### Maximum shift of a host atom and defect formation energy of point defects in crystals that contain boron

The table lists maximum shift of a host atom and defect formation energy for 18 point defects in crystals that contain boron, calculated with PET-OMat-S in UPET 0.3.1.

```
crystal    crystal structure                                                                     defect  max. shift of a host atom (Å)  defect formation energy (eV)
YB6                    Pm-3m                                                Y vacancy, cell of 27 atoms                           0.01                        −0.015
TiNbB2                  Amm2                                           H interstitial, cell of 29 atoms                           0.05                         0.026
YNbB4                   Pmmm                                         Y-on-Nb antisite, cell of 24 atoms                           0.05                         0.643
AlMoB                   Cmcm                                        Mo-on-Al antisite, cell of 30 atoms                           0.05                         1.458
Al2GaBN4                Fmm2                          Ga-on-Al antisite (site 1 of 2), cell of 32 atoms                           0.06                         1.850
YB4                   P4/mbm                                                Y vacancy, cell of 39 atoms                           0.09                         4.085
B2SbAs                   R3m                        B vacancy (next to 3 As and 1 Sb), cell of 27 atoms                           0.21                         1.124
Mg3B2O6                 Pnnm                                           H interstitial, cell of 45 atoms                           0.32                         1.726
GaBP2                   P3m1                   B-on-P antisite (next to 3 B and 1 Ga), cell of 36 atoms                           0.32                         2.499
Ni2B                  I4/mcm                                           N interstitial, cell of 25 atoms                           0.36                         1.934
GaBAsP                  P3m1                                          P-on-B antisite, cell of 36 atoms                           0.36                         0.746
In2BAs3                 P3m1  In interstitial, +3% biaxial strain in the (0001) plane, cell of 25 atoms                           0.39                         0.906
AlB3Sb2P2               Cmm2                                               Al vacancy, cell of 31 atoms                           0.40                         0.356
B2SeC                    R3m                                  B vacancy (3-fold site), cell of 27 atoms                           0.41                         2.873
GaBBi2                  P3m1                                               Ga vacancy, cell of 35 atoms                           0.43                        −0.283
ZnRuB4                  Pmm2                                  B vacancy (site 2 of 2), cell of 23 atoms                           0.44                         0.778
Ga3BAs4                 P3m1                                           H interstitial, cell of 33 atoms                           0.56                        −0.068
ZrTaB2                  R-3m                                          Ta interstitial, cell of 29 atoms                           1.84                         4.197
```

Knowing the maximum shift of a host atom of an entry says little about its defect formation energy in this table. The maximum shift of a host atom is largest for the Ta interstitial in ZrTaB2 at 1.84 Å and smallest for the Y vacancy in YB6 at 0.01 Å. The 3 crystals that contain yttrium have a mean maximum shift of a host atom of 0.05 Å, the others one of 0.41 Å.